This table holds calculated band gaps for 8 crystals of space group P-43m. The method was WC, run in GPAW. The geometries come from an earlier relaxation with PBE. Mean atomic mass comes from the chemical formula alone. No calculation was needed for it.

```
crystal     band gap (eV)  mean atomic mass (u)
Ga4P3N              0.000                    48
Ga4PN3              0.000                    44
NaLi4Tl3S4          0.856                    66
NaLi4Ag3S4          0.917                    42
AlIn3P4             0.979                    62
Al3InP4             1.699                    40
Rb3NaLi4S4          2.180                    36
K3NaLi4S4           2.619                    25
```

Here band gap and mean atomic mass mostly move in opposite directions. A larger band gap usually comes with a lower mean atomic mass. AlIn3P4 is an exception. Its band gap is larger than that of Ga4PN3 (0.979 eV against 0.000 eV). Yet its mean atomic mass is higher: 62 u against 44 u. Take the averages. The 4 crystals that contain sulfur come to 1.643 eV in band gap, and the rest to 0.669 eV.